Calculated maximum atomic spin moment and density of states near the Fermi level of point defects in crystals that contain platinum

For each of the 9 point defects in crystals that contain platinum below, the maximum atomic spin moment and density of states near the Fermi level were calculated with PBEsol, using VASP.

```
crystal	crystal structure	defect	max. spin moment of an atom (μB)	DOS within 0.4 eV of the Fermi level (states/eV per atom)
Cr3Pt	Pm-3n	Cr-on-Pt antisite, cell of 32 atoms	0.026	1.296
Co4PdPt3	Cmmm	16.7% Ni	1.825	1.194
Fe3Pt	Cu3Au type	12.5% Pb	2.558	1.182
MnCoNi3Pt3	P4mm	8.33% Fe	3.381	1.179
CoPt	P4/mmm	Pt-on-Co antisite, cell of 32 atoms	1.878	1.175
Fe12PdPt3	I4/mmm	Pt vacancy (site 1 of 2), cell of 31 atoms	2.649	1.173
Fe3Ni8Pt	Pmmm	6.25% Co	2.903	0.871
MnPt	P4/mmm	Co-doped, cell of 32 atoms	3.462	0.658
MnPtSn	half-Heusler	25% Ir	3.593	0.657
```

As a rule, though not always, a higher density of states near the Fermi level comes with a smaller maximum atomic spin moment. MnCoNi3Pt3 with 8.33% Fe and the Pt vacancy in Fe12PdPt3 run against this trend. The density of states near the Fermi level of MnCoNi3Pt3 with 8.33% Fe is higher (1.179 states/eV per atom versus 1.173 states/eV per atom), while its maximum atomic spin moment is larger (3.381 μB versus 2.649 μB).

A similar density of states near the Fermi level does not guarantee a similar maximum atomic spin moment: Co4PdPt3 with 16.7% Ni and MnCoNi3Pt3 with 8.33% Fe have a density of states near the Fermi level of 1.194 states/eV per atom and 1.179 states/eV per atom, but a maximum atomic spin moment of 1.825 μB and 3.381 μB. Among the 3 crystals that contain manganese, the density of states near the Fermi level averages 0.831 states/eV per atom. Among the remaining crystals it averages 1.149 states/eV per atom. The highest density of states near the Fermi level here belongs to the Cr-on-Pt antisite in Cr3Pt (1.296 states/eV per atom), and the lowest to MnPtSn with 25% Ir (0.657 states/eV per atom).